The Poisson's ratio, basal-plane product of resistivity and mean free path, longitudinal speed of sound and Debye temperature shown in the table for 7 crystals of space group P6_3/mmc are not measured but computed, using PBEsol as implemented in VASP 6.6.1.

| crystal | Poisson's ratio | basal-plane product of resistivity and mean free path (×10⁻¹⁶ Ω m²) | longitudinal speed of sound (km/s) | elastic Debye temperature (K) |
|---|---|---|---|---|
| Ti2Zn | 0.325 | 12.130 | 5.7 | 388.2 |
| Ti2In | 0.300 | 16.685 | 5.4 | 364.8 |
| SrRhAs | 0.330 | 8.117 | 4.3 | 258.4 |
| LaZnSi | 0.207 | 14.215 | 5.3 | 379.5 |
| Pt | 0.395 | 3.710 | 4.2 | 237.3 |
| LiAuGe | 0.364 | 13.806 | 3.4 | 209.9 |
| YGaAu | 0.273 | 20.343 | 4.2 | 282.9 |

If we order the crystals by basal-plane product of resistivity and mean free path, we see that those with a larger basal-plane product of resistivity and mean free path mostly have a lower Poisson's ratio, though not in every case. A counterexample is provided by Ti2In, whose basal-plane product of resistivity and mean free path of 16.685 ×10⁻¹⁶ Ω m² is larger than the 14.215 ×10⁻¹⁶ Ω m² of LaZnSi, while its Poisson's ratio (0.300) is nevertheless higher than the 0.207 of LaZnSi.